Comparing band gaps across crystals that contain selenium

We used SIESTA with RPBE to calculate the band gaps of 10 crystals that contain selenium. The table shows what came out. We did not relax the structures in this step. They had already been relaxed with PBE. Unlike the other columns, the mean atomic mass is taken from the formula and not from the calculations. We should keep in mind that RPBE usually underestimates band gaps compared with measurements.

```
crystal       structure  mean atomic mass (u)  band gap (eV)
Zn5Se2S3            R3m                 58.10            1.8
Mn2SeS             C222                 55.23            1.4
NaGaSeS            P3m1                 50.94            1.2
Mg2Cd2TeSe3        P3m1                 79.74            1.2
Na3Ag3Au2Se4         Cm                 91.87            0.8
Be2Cd2HgSe5        P3m1                 83.83            0.3
In2CuAgSe4         Aem2                 89.62            0.0
PdSe2              Pa-3                 88.12            0.0
ZrHf2Se6          P-3m1                102.45            0.0
Cr3Se4             C2/m                 67.41            0.0
```

Crystals with a higher mean atomic mass mostly have a smaller band gap. Na3Ag3Au2Se4 and Cr3Se4 depart from this pattern. The mean atomic mass is higher for Na3Ag3Au2Se4 (91.87 u) than for Cr3Se4 (67.41 u), yet the band gap of Na3Ag3Au2Se4, at 0.8 eV, is larger than the 0.0 eV found for Cr3Se4.

Likewise, for Zn5Se2S3 and NaGaSeS the mean atomic mass is higher for Zn5Se2S3 (58.10 u against 50.94 u), but the band gap does not go along with it: 1.8 eV for Zn5Se2S3 is larger than 1.2 eV for NaGaSeS. The 3 crystals that contain sulfur have a mean band gap of 1.5 eV, compared with 0.3 eV for the others.